The table below lists lattice parameter a, density and minimum optical phonon frequency for 10 crystals with the Heusler structure, calculated with PBE in VASP 6.6.1.

```
crystal   a (Å)  density (g/cm³)  min. optical phonon at Γ (cm⁻¹)
ScAuHg2  6.8867           13.079                            75.21
V2RuRe   6.0413           11.723                           152.33
Sc2PdPt  6.6151            8.981                            65.83
LiGa2Au  6.4208            8.616                            98.02
ScCd2Ru  6.6946            8.210                           102.91
TiAl2Pt  6.2404            8.115                           135.65
TiZn2Co  5.9866            7.354                           158.47
AlGaNi2  5.8073            7.261                           150.18
LiSc2Pt  6.6096            6.715                           133.60
TiAlNi2  5.8957            6.231                           112.93
```

Among these crystals the lattice parameter a is largest for ScAuHg2 (6.8867 Å) and smallest for AlGaNi2 (5.8073 Å). As a tendency, the crystals whose minimum optical phonon frequency is higher show a smaller lattice parameter a. Compared with TiAlNi2, V2RuRe has a higher minimum optical phonon frequency, 152.33 cm⁻¹ against 112.93 cm⁻¹. Its lattice parameter a, however, is larger: 6.0413 Å against 5.8957 Å.